### Data on crystals of space group C2: shear modulus, minimum optical phonon frequency and maximum zone-centre phonon frequency without LO shift

The table below lists the shear modulus, minimum optical phonon frequency and maximum zone-centre phonon frequency without LO shift of 8 crystals of space group C2, calculated with MACE-MPA-0 in MACE 0.3.16.

\begin{tabular}{lrrr}
\hline
crystal & shear modulus (GPa) & min. optical phonon at Γ (cm⁻¹) & max. phonon at Γ, no LO shift (cm⁻¹) \\
\hline
Ge7Sn5 & 16 & 21 & 210.8 \\
MgZn4CdTe6 & 17 & 43 & 238.4 \\
SiGe2PbO8 & 17 & 73 & 983.3 \\
MgZn4CdSe6 & 21 & 53 & 270.6 \\
MgZn4CdS6 & 26 & 69 & 330.8 \\
Si2GeCO8 & 42 & 67 & 1114.0 \\
GaWP & 69 & 75 & 316.3 \\
ZrTa2Si4Ge2 & 116 & 110 & 344.4 \\
\hline
\end{tabular}

There is a tendency for the minimum optical phonon frequency to be higher where the shear modulus is higher. For Si2GeCO8 and SiGe2PbO8, the tendency is reversed. Although Si2GeCO8 has the higher shear modulus (42 GPa against 17 GPa), its minimum optical phonon frequency of 67 cm⁻¹ is lower than that of SiGe2PbO8, 73 cm⁻¹. For MgZn4CdS6 69 cm⁻¹, MgZn4CdSe6 53 cm⁻¹, MgZn4CdTe6 43 cm⁻¹, which differ only in one element taken down a group, the minimum optical phonon frequency drops at each step. Of all entries, ZrTa2Si4Ge2 has the highest minimum optical phonon frequency (110 cm⁻¹) and Ge7Sn5 the lowest (21 cm⁻¹). Whether every crystal listed here can actually be made is not something these calculations reveal, and some are known only on paper.